## Screening of crystals that contain scandium by longitudinal speed of sound, formation energy, elastic constant C11 and elastic constant C12

The table below lists the longitudinal speed of sound, formation energy, elastic constant C11 and elastic constant C12 of 7 crystals that contain scandium, all calculated with LDA in GPAW 26.7.0.

```
crystal,structure,longitudinal speed of sound (km/s),formation energy (eV/atom),C11 (GPa),C12 (GPa)
ScAlO3,R32,9.61,-3.5899,401,174.4
ScGaN2,R-3m,8.48,-1.3087,479,148.9
ScAlGaN3,P3m1,9.41,-1.3630,512,143.9
ScB2C2,P4/mbm,10.36,-0.4524,610,294.5
ScRhS,half-Heusler,5.65,-1.1713,179,127.7
YScAlN3,P3m1,8.75,-1.8388,396,139.2
ScNi2Sn,Heusler,5.39,-0.6366,207,133.4
```

Among these crystals, ScB2C2 has the highest formation energy, at -0.4524 eV/atom, while ScAlO3 has the lowest formation energy, at -3.5899 eV/atom. In this table, the formation energy and the longitudinal speed of sound show no clear relation to each other. Of all the crystals, 3 contain aluminium. Their mean formation energy is -2.2639 eV/atom, against -0.8922 eV/atom for the remaining ones.